This table contains 9 crystals that contain magnesium together with their Poisson's ratio, elastic constant C12 and Debye temperature, each calculated with SevenNet-l3i5 as implemented in SevenNet.

```
crystal	Poisson's ratio	C12 (GPa)	elastic Debye temperature (K)
MgAl2O4 (spinel)	0.279	145.21	812
MgCdO2 (P4/nmm)	0.316	91.01	453
Mg2Zn2SeS3 (P3m1)	0.342	45.18	296
MgTiO3 (cubic perovskite)	0.305	106.18	719
MgCd5Se3S3 (P3m1)	0.357	41.08	203
MgSiP2 (I-42d)	0.318	53.95	432
Mg3AlGaO6 (R3m)	0.356	151.21	545
Mg2ZnCdO4 (P4mm)	0.339	90.40	439
Ca2MgTeO6 (Fm-3m)	0.242	68.88	608
```

For most pairs of crystals in the table, the one with the higher Debye temperature also has the higher elastic constant C12. Although the Debye temperature of MgTiO3 (719 K) is higher than that of Mg3AlGaO6 (545 K), the elastic constant C12 of MgTiO3 (106.18 GPa) is lower than that of Mg3AlGaO6 (151.21 GPa).